The table covers 7 films that contain cadmium. Its columns give the minimum direct gap, ionisation energy and electron affinity, as calculated with PBEsol+D3 in SIESTA. The calculations used structures relaxed beforehand with PBEsol.

| crystal | crystal structure | film | minimum direct gap (eV) | ionisation energy (eV) | electron affinity (eV) |
|---|---|---|---|---|---|
| CaCdF4(100) | C2/m | 6.2 Å | 4.506 | 7.816 | 3.34 |
| CdSe2O5(001) | C2/c | 13.1 Å | 3.110 | 6.562 | 3.55 |
| MgZnCd2S4(010) | Cm | 8.0 Å | 2.541 | 6.323 | 3.78 |
| ZnCd2SeS2(100) | I-4m2 | 4.1 Å | 2.251 | 5.714 | 3.46 |
| Cd5Te3Se2(100) | I-4m2 | 4.5 Å | 2.002 | 5.463 | 3.46 |
| Zn2CdSe2S(11-20) | P3m1 | 10.1 Å | 1.942 | 5.738 | 3.80 |
| MgCd3S4(010) | P2_1/m | 7.6 Å | 0.557 | 5.121 | 4.56 |

The table shows a tendency. The higher the ionisation energy, the larger the minimum direct gap, in most cases. Zn2CdSe2S(11-20) goes against this tendency when set beside ZnCd2SeS2(100). Its ionisation energy is higher (5.738 eV against 5.714 eV). Its minimum direct gap is smaller (1.942 eV against 2.251 eV).